**Films that contain lead: ionisation energy, band gap and electron affinity**

Here is what I got for 9 films that contain lead. The table lists their ionisation energy, band gap and electron affinity, all calculated with PBE0@PBE in GPAW 26.7.0. Before these calculations, the geometries had already been relaxed with PBE.

```
crystal          crystal structure    film  ionisation energy (eV)  band gap (eV)  electron affinity (eV)
SnPbTeSe(11-20)                R3m   6.7 Å                    5.08           1.47                    3.61
Pb6Te2SeS3(110)               P2/m  11.5 Å                    5.41           1.69                    3.72
PbSe(001)                rock salt  18.6 Å                    5.14           1.83                    3.31
SnPbSe2(100)                P4/nmm   8.7 Å                    5.08           1.91                    3.17
SnPbSeS(11-20)                 R3m   8.5 Å                    5.20           2.19                    3.00
SnPb2SeS2(010)                  Cm   4.3 Å                    5.48           2.74                    2.74
Pb5SeS4(010)                  C2/m   4.3 Å                    5.72           3.11                    2.61
Cs2PbCl6(111)                Fm-3m  18.8 Å                    8.39           3.36                    5.03
Ca2PbF6(10-10)               P-3m1  13.9 Å                    8.22           6.88                    1.34
```

The band gap ranges from 1.47 eV for SnPbTeSe(11-20) up to 6.88 eV for Ca2PbF6(10-10). In general, the ionisation energy and the band gap go up together here. Where the ionisation energy is higher, the band gap tends to be larger too. It doesn't hold for every pair. For Pb6Te2SeS3(110) I get an ionisation energy of 5.41 eV and a band gap of 1.69 eV, for SnPbSe2(100) an ionisation energy of 5.08 eV and a band gap of 1.91 eV, so Pb6Te2SeS3(110) has the higher ionisation energy but its band gap is smaller.